Calculations with EAM in LAMMPS 22 Jul 2025 provide the distance to the site's neighbours and change in volume per atom of the 14 point defects in crystals that contain titanium compiled below.

```
crystal   crystal structure                                                            defect  mean distance to neighbours (Å)  change in volume (%)
Ti                      hcp                                                          2.78% Mg                             2.98                  0.78
TiTaAl6              P4/mmm  W-doped, +1% biaxial strain in the (001) plane, cell of 32 atoms                             2.88                 −0.06
TiPt                   Pmma                                        Ag-doped, cell of 32 atoms                             2.87                  0.42
TiPt3                  Cmmm                 12.5% Zr, −0.5% biaxial strain in the (110) plane                             2.85                  1.61
Ti3Cu            Cu3Au type                                         W-doped, cell of 32 atoms                             2.83                 −0.18
Ti2W5                  Fmmm                                                            25% Zr                             2.83                  1.21
TiMo2                  Fmmm                                                          12.5% Zr                             2.82                  0.74
TiMo              CsCl type                                        Zr-doped, cell of 32 atoms                             2.80                  0.65
TiPt8                I4/mmm                                                          12.5% Au                             2.80                  1.41
Ti2Mo5                 Fmmm                                                             5% Ta                             2.76                  0.49
Ti2PdPt9             P4/mmm                                        Ni-doped, cell of 24 atoms                             2.75                 −1.28
TiNi                 P2_1/m                   25% Ag, −1.5% biaxial strain in the (010) plane                             2.72                  5.11
Ti3Ni4                  R-3                                                          6.25% Pt                             2.69                  0.56
TiFe2              P6_3/mmc                                                          4.17% Mo                             2.49                  1.22
```

No clear relation between distance to the site's neighbours and change in volume per atom is apparent in this table.